Below you'll find mean nearest-neighbour distance, formation energy and density of states near the Fermi level for 14 crystals of three elements. These are calculated values (r2SCAN, run in GPAW). The values for mean atomic mass follow from the formula alone and weren't calculated.

```
crystal    structure  mean atomic mass (u)  mean nearest-neighbour distance (Å)  formation energy (eV/atom)  DOS within 0.2 eV of the Fermi level (states/eV per atom)
FeCo2Se4        C2/m                 69.94                                2.394                       −0.30                                                      0.490
W2Mo3N5        P-6m2                 72.56                                2.161                       −0.33                                                      0.580
GaH2F         P4/mmm                 22.68                                1.774                       −0.74                                                      0.052
Al4CuPt       P4/mmm                 61.09                                2.529                       −0.37                                                      0.335
Zn3SnTe4      P4/mmm                103.16                                2.833                       −0.21                                                      0.262
Ge5SnPb4         I-4                131.07                                2.699                        0.17                                                      0.095
Zr2W3Si4        C2/m                 94.03                                2.615                       −0.01                                                      0.518
Cd4TeSe3       Pm-3m                101.77                                2.894                       −0.55                                                      0.218
ZrTiGe2       P4/mmm                 71.09                                2.666                       −0.66                                                      0.236
P2SeO2        I4/mmm                 34.58                                2.198                       −0.13                                                      0.115
TiAlPt4        F-43m                142.53                                2.745                       −0.38                                                      0.686
HgHF          P4/nmm                 73.53                                2.255                       −0.44                                                      0.155
VMoC2           R-3m                 42.73                                2.114                       −0.24                                                      0.555
La2Mg3Cd5       Amm2                 91.28                                2.929                       −0.22                                                      0.606
```

Crystals with a higher mean atomic mass mostly have a larger mean nearest-neighbour distance as well, though not in every case. One exception is Ge5SnPb4 compared with La2Mg3Cd5: the mean atomic mass of Ge5SnPb4 is higher (131.07 u against 91.28 u), but its mean nearest-neighbour distance is smaller, at 2.699 Å against 2.929 Å.